Listed below are 8 films that contain oxygen together with their electron affinity and surface energy. These quantities were computed at the RPBE level, and SIESTA was used for all calculations.

```
crystal	crystal structure	film	electron affinity (eV)	surface energy (J/m²)
In2O3(10-11)	R-3c	6.9 Å	6.1	0.717
ZrSiO4(110)	I4_1/amd	7.0 Å	3.5	1.028
SiO2(100)	rutile	4.2 Å	4.3	0.855
TiO2(100)	P4_2/mnm	11.5 Å	5.2	0.496
GeO2(0001)	P3_221	5.8 Å	6.2	1.358
ZnP2O6(001)	C2/c	4.7 Å	5.1	0.713
Ta2O5(010)	Cmmm	19.7 Å	4.4	0.484
SiGeO4(110)	I4_1md	6.5 Å	5.8	0.633
```

For the crystals in the table, the surface energy gives no clear indication of the electron affinity. The highest surface energy in the table is found for GeO2(0001) (1.358 J/m²), and the lowest for Ta2O5(010) (0.484 J/m²).